Crystals of space group P4/mmm: calculated Young's modulus, linear thermal expansion coefficient at 300 K and Poisson's ratio

For 6 crystals of space group P4/mmm, Young's modulus, linear thermal expansion coefficient at 300 K and Poisson's ratio were computed using PET-OMAD-S in UPET 0.3.1, and the results are collected below.

| crystal | Young's modulus (GPa) | linear thermal expansion at 300 K (×10⁻⁶/K) | Poisson's ratio |
|---|---|---|---|
| YPbS2 | 65.48 | 14.76 | 0.35 |
| MgZnO2 | 252.50 | 14.10 | 0.26 |
| PdRu | 329.47 | 10.13 | 0.29 |
| ScTiN2 | 421.26 | 6.64 | 0.20 |
| ScHfN2 | 420.04 | 6.56 | 0.19 |
| ScZrN2 | 404.25 | 6.08 | 0.20 |

The linear thermal expansion coefficient at 300 K ranges from 6.08 ×10⁻⁶/K for ScZrN2 to 14.76 ×10⁻⁶/K for YPbS2. The linear thermal expansion coefficient at 300 K mostly follows the Poisson's ratio: the higher the one, the larger the other, with some exceptions. Compare PdRu with MgZnO2. The Poisson's ratio of PdRu is 0.29, that of MgZnO2 0.26, and yet the linear thermal expansion coefficient at 300 K of PdRu (10.13 ×10⁻⁶/K) is smaller than that of MgZnO2 (14.10 ×10⁻⁶/K). Mean linear thermal expansion coefficient at 300 K: 6.43 ×10⁻⁶/K for the 3 crystals that contain scandium, 13.00 ×10⁻⁶/K for all others. In ScTiN2 6.64 ×10⁻⁶/K, ScZrN2 6.08 ×10⁻⁶/K, ScHfN2 6.56 ×10⁻⁶/K, only one element changes, moving down its group, but the linear thermal expansion coefficient at 300 K neither rises nor falls throughout.